### Calculated formation energy and lattice parameter a of crystals of space group P6_322

For this report, the formation energy and lattice parameter a of 8 crystals of space group P6_322 were calculated with PBE using VASP, and the results are collected in the following table. Unlike the other columns, the mean atomic mass was not calculated but taken from the formula of each crystal.

| crystal | formation energy (eV/atom) | mean atomic mass (u) | a (Å) |
|---|---|---|---|
| CrAl5 | -0.10 | 31 | 4.829 |
| YCo3Pd2 | 0.00 | 80 | 4.842 |
| VZnAl4 | -0.05 | 37 | 4.905 |
| NbAl5 | -0.21 | 38 | 5.005 |
| TaAl5 | -0.17 | 53 | 5.008 |
| Zr3O | -1.40 | 72 | 5.653 |
| Zr3S | -0.76 | 76 | 5.913 |
| Zr3Se | -0.41 | 88 | 6.119 |

Of all the crystals in the table, Zr3Se has the largest lattice parameter a at 6.119 Å, while CrAl5 has the smallest lattice parameter a at 4.829 Å. In most cases, the crystals with a larger lattice parameter a are the ones whose formation energy is lower, so the two properties tend to change in opposite directions.

An example that breaks the trend is Zr3Se, whose lattice parameter a of 6.119 Å is larger than the 5.653 Å of Zr3O, but whose formation energy of -0.41 eV/atom is higher than the -1.40 eV/atom of Zr3O. When only one element is changed down a group, as in Zr3O 5.653 Å, Zr3S 5.913 Å, Zr3Se 6.119 Å, the lattice parameter a goes up at every step.